# Calculated density of states near the Fermi level and maximum shift of a host atom for point defects in crystals that contain sulfur

What follows is a table of density of states near the Fermi level and maximum shift of a host atom for 12 point defects in crystals that contain sulfur, computed with r2SCAN in VASP 6.6.1.

| crystal | crystal structure | defect | DOS within 0.4 eV of the Fermi level (states/eV per atom) | max. shift of a host atom (Å) |
|---|---|---|---|---|
| TlNi2S2 | I4/mmm | Tl vacancy, cell of 24 atoms | 0.94 | 0.18 |
| CsCu4S3 | P4/mmm | Cs vacancy, cell of 31 atoms | 0.56 | 0.03 |
| TaMoS4 | – | Ta vacancy, sheet, cell of 35 atoms | 0.52 | 0.09 |
| TaReTe2S2 | Imm2 | S vacancy (next to 2 Re and 1 Ta), cell of 23 atoms | 0.50 | 0.15 |
| ReMoTe2S2 | Imm2 | Te-on-S antisite (next to 2 Mo and 1 Re), cell of 24 atoms | 0.42 | 0.05 |
| Co3Sn2S2 | R-3m | S vacancy, cell of 27 atoms | 0.41 | 0.14 |
| GaCuS2 | P4/mmm | Cu-on-S antisite (next to 2 Cu and 4 Ga), cell of 32 atoms | 0.37 | 0.08 |
| Nb2PdSe3S3 | – | Se vacancy (site 1 of 3), sheet, cell of 26 atoms | 0.34 | 0.20 |
| Zr2CS | P6_3/mmc | C-on-S antisite, cell of 32 atoms | 0.24 | 0.16 |
| TaBiSN2 | P-6m2 | N vacancy (4-fold site), cell of 29 atoms | 0.20 | 0.29 |
| Cd2SeS | R-3m | S vacancy, cell of 27 atoms | 0.13 | 0.21 |
| MgSnS2 | Pmmm | S vacancy (next to 6 Mg), cell of 23 atoms | 0.07 | 1.15 |

For the S vacancy in MgSnS2 the density of states near the Fermi level is 0.07 states/eV per atom, the lowest in the set, whereas the Tl vacancy in TlNi2S2 reaches 0.94 states/eV per atom, the highest. Crystals with a higher density of states near the Fermi level mostly have a smaller maximum shift of a host atom, though not in every case. The Tl vacancy in TlNi2S2 goes against this: its density of states near the Fermi level is higher than that of the Cu-on-S antisite in GaCuS2 (0.94 states/eV per atom against 0.37 states/eV per atom), yet its maximum shift of a host atom is larger, 0.18 Å against 0.08 Å.